Below are the density and lattice parameter a of 8 crystals of space group P4mm that contain silicon. They were calculated with VASP, using LDA.

| crystal | density (g/cm³) | a (Å) |
|---|---|---|
| Ti2V2SiGe | 5.88 | 3.491 |
| NiPtSi2 | 10.08 | 3.253 |
| CoPdPtSi3 | 9.76 | 2.886 |
| Ni2PdSi3 | 7.07 | 3.176 |
| PdRu2Si3 | 8.27 | 3.145 |
| TaMoSi3Ge | 8.54 | 3.237 |
| NiIrSi2 | 10.27 | 3.184 |
| RuMoSi3Ge | 7.34 | 3.216 |

In these results, lattice parameter a and density did not appear to be related in any clear way. Densities calculated with LDA are usually slightly too high because the volumes are usually slightly smaller than measured. Calculations of this kind did not show whether all of these crystals can be made, and some exist only on paper.